**Crystals of space group C2/m that contain copper: calculated volume per atom and formation energy**

This section collects the volume per atom and formation energy of 19 crystals of space group C2/m that contain copper. Every value was obtained from PBEsol calculations carried out in the unnamed code.

```
crystal        volume per atom (Å³)  formation energy (eV/atom)
NiCuPd2Sn4                     18.6                      -0.366
CuAu5Sn6                       21.9                      -0.189
Al5Cu3Ru2                      13.0                      -0.450
Ba2SrCaCu4Bi4                  27.3                      -0.532
In3Cu5O4                       15.8                      -0.379
NiCu2Pt                        12.1                      -0.090
In2NiCu                        17.3                      -0.136
Ni2Cu5                         11.0                       0.012
ZrHfCu                         18.5                      -0.081
Li4NbCu3O8                      9.4                      -1.578
Na2Cu2TeO6                     12.4                      -1.137
AlIn2Cu3O6                     12.3                      -1.447
Nb4Cu2O11                      13.7                      -2.228
NiCu5                          11.1                       0.004
CoCu2                          11.0                       0.125
Mn2CuIr                        12.3                       0.070
Na2Cu2MoO6                     12.2                      -1.377
Al5Cu                          15.2                      -0.025
InCuSe2                        20.2                      -0.274
```

Of the crystals listed, CoCu2 has the highest formation energy (0.125 eV/atom), while the lowest formation energy belongs to Nb4Cu2O11 (-2.228 eV/atom). Here the volume per atom varies without any evident dependence on the formation energy. Taking the 6 crystals that contain oxygen as one group, their mean formation energy comes to -1.358 eV/atom, against -0.149 eV/atom for all other crystals in the table.